**Reading a table of volume per atom, minimum optical phonon frequency, elastic constant C11 and shear modulus for crystals that contain aluminium**

Here we look at 9 crystals that contain aluminium. For each one, the volume per atom, minimum optical phonon frequency, elastic constant C11 and shear modulus were computed with PET-OMAD-S+D3(BJ), using UPET, and the results are collected in the table.

| crystal | structure | volume per atom (Å³) | min. optical phonon at Γ (cm⁻¹) | C11 (GPa) | shear modulus (GPa) |
|---|---|---|---|---|---|
| AlB5P6 | P-6m2 | 16.42 | -437.86 | 327.81 | 40.8 |
| Al4In3As4P3 | R3m | 23.28 | 31.37 | 120.35 | 32.4 |
| Al4SbAs3 | R3m | 23.62 | 44.49 | 113.50 | 32.5 |
| Al2GaIn2N5 | R3m | 12.37 | 57.93 | 284.32 | 76.2 |
| Al4SbAs3 | P-43m | 23.66 | 70.72 | 96.34 | 34.0 |
| Al5As2P3 | I-4m2 | 20.84 | 71.08 | 142.21 | 39.0 |
| Al2AsP | R3m | 21.06 | 75.35 | 140.20 | 38.4 |
| Sc2AlIn2N5 | R3m | 10.89 | 87.89 | 386.97 | 118.3 |
| AlN | wurtzite | 10.28 | 225.08 | 383.05 | 118.8 |

For shear modulus, the table runs from 32.4 GPa for Al4In3As4P3 up to 118.8 GPa for AlN. There is a tendency here, though not a strict law. A higher shear modulus generally goes with a smaller volume per atom.

The trend breaks for Al4SbAs3 (P-43m) and Al4In3As4P3: Al4SbAs3 (P-43m) has a higher shear modulus (34.0 GPa, against 32.4 GPa for Al4In3As4P3), but the volume per atom of Al4SbAs3 (P-43m) is larger, at 23.66 Å³ against 23.28 Å³. The 3 crystals that contain nitrogen have a mean shear modulus of 104.4 GPa. For the others the mean is 36.2 GPa. Newcomers are often puzzled by negative phonon frequencies in tables like this one. By convention, a negative entry marks an imaginary frequency, and an imaginary frequency tells us the structure cannot be stable in this form.